### Films with (001) faces that contain oxygen: calculated minimum direct gap and surface energy

This table contains 6 films with (001) faces that contain oxygen. Their minimum direct gap and surface energy were computed in Quantum ESPRESSO with PBE.

| crystal | crystal structure | film | minimum direct gap (eV) | surface energy (J/m²) |
|---|---|---|---|---|
| ZnP2O6(001) | C2/c | 4.7 Å | 2.748 | 0.765 |
| TaAlO4(001) | P2/c | 9.9 Å | 3.005 | 1.403 |
| MgO(001) | rock salt | 8.5 Å | 3.504 | 0.886 |
| TaNO(001) | C2/m | 12.9 Å | 1.852 | 1.063 |
| ScGaO3(001) | C2/m | 17.6 Å | 2.527 | 1.396 |
| GeO2(001) | Pa-3 | 4.8 Å | 1.206 | 0.947 |

The values show no evident connection between the minimum direct gap and the surface energy. For MgO(001) a minimum direct gap of 3.504 eV was obtained, the largest in the set, and for GeO2(001) one of 1.206 eV, the smallest.